**Films that contain carbon, density of states near the Fermi level, surface energy and work function**

Here are 14 films that contain carbon. Their density of states near the Fermi level, surface energy and work function were calculated with PBEsol in VASP.

| crystal | crystal structure | film | DOS within 0.2 eV of the Fermi level (states/eV per atom) | surface energy (J/m²) | work function (eV) |
|---|---|---|---|---|---|
| ZrTaC2(010) | C2/m | 4.8 Å | 0.439 | 3.665 | 3.770 |
| Ta2C(11-20) | R-3m | 7.7 Å | 0.829 | 3.657 | 3.964 |
| ZrTi2WC4(11-20) | R-3m | 6.2 Å | 0.394 | 3.338 | 3.697 |
| ZrTi2CN2(11-20) | P3m1 | 6.2 Å | 0.465 | 3.035 | 3.377 |
| Nb2CN(11-20) | P-6m2 | 4.5 Å | 0.736 | 3.033 | 3.985 |
| VMoC2(10-10) | R-3m | 5.2 Å | 0.613 | 2.999 | 4.437 |
| Hf2CO(10-10) | R-3m | 5.6 Å | 0.473 | 2.810 | 4.079 |
| Hf2SiC(100) | Pmn2_1 | 8.0 Å | 0.532 | 2.317 | 4.047 |
| NbSiC2(11-20) | R3m | 9.6 Å | 0.323 | 1.924 | 4.000 |
| Hf3TiC4(110) | P4/mmm | 11.4 Å | 0.163 | 1.881 | 4.248 |
| TiNbC2(110) | P4/mmm | 11.0 Å | 0.346 | 1.712 | 3.851 |
| Mg3RuC4(100) | Immm | 6.8 Å | 0.401 | 1.316 | 3.635 |
| Si3GeSnC3(11-20) | P3m1 | 8.4 Å | 0.272 | 1.141 | 4.667 |
| Si2GeC(11-20) | R3m | 10.0 Å | 0.319 | 0.586 | 4.497 |

Crystals with a higher density of states near the Fermi level mostly have a higher surface energy too. An exception: Hf2SiC(100) has a higher density of states near the Fermi level than ZrTi2WC4(11-20) (0.532 states/eV per atom, 0.394 states/eV per atom), and still its surface energy is lower (2.317 J/m², 3.338 J/m²).

At 3.665 J/m², the surface energy of ZrTaC2(010) is the highest here. The surface energy of Si2GeC(11-20), 0.586 J/m², is the lowest. Split the table: the 4 crystals that contain silicon average 1.492 J/m² in surface energy, the others 2.745 J/m².